**A comparison of Debye temperature, formation energy and Young's modulus for crystals that contain silicon**

This table gives calculated values of the Debye temperature, formation energy and Young's modulus for 12 crystals that contain silicon, with every calculation done in SIESTA at the LDA level. Calculations like these do not establish whether all of the crystals can be made in practice, and some of them exist only on paper.

```
crystal            elastic Debye temperature (K)  formation energy (eV/atom)  Young's modulus (GPa)
Si5Sn (P3m1)                               442.6                      0.1032                 115.70
Mg8Si3Ge (Pm-3m)                           546.0                     −0.1946                 115.24
CoSi2 (I4/mmm)                             577.5                     −0.2382                 223.02
Mg8SiGe3 (Pm-3m)                           485.0                     −0.2706                 113.76
SiC (P6_3mc)                              1163.6                     −0.2816                 451.82
SrSi2 (R-3m)                               398.5                     −0.4644                 100.85
CaSiGe (R3m)                               432.5                     −0.5208                 115.62
LiCo2Si (Heusler)                          702.5                     −0.5267                 333.20
SiSn6O8 (F-43m)                            250.5                     −1.8431                  54.98
Mg2SiGeO6 (C2/m)                           775.7                     −2.8127                 277.90
Sr2SiGeO6 (Fm-3m)                          759.1                     −2.9630                 365.22
Mg4HfSiO8 (F-43m)                          603.8                     −3.3455                 201.99
```

- In most cases, the crystals with a higher Debye temperature are also the ones whose Young's modulus is higher, so the two properties tend to rise together.
- Not all crystals fit this pattern, as the case of Mg8Si3Ge and Si5Sn shows: the Debye temperature of Mg8Si3Ge is higher (546.0 K against 442.6 K), while its Young's modulus is lower (115.24 GPa against 115.70 GPa).
- This is not the only exception, as the values for Mg8SiGe3 and CaSiGe show too: at 485.0 K, the Debye temperature of Mg8SiGe3 is higher than the 432.5 K of CaSiGe, but the Young's modulus of Mg8SiGe3, 113.76 GPa, is lower than the 115.62 GPa of CaSiGe.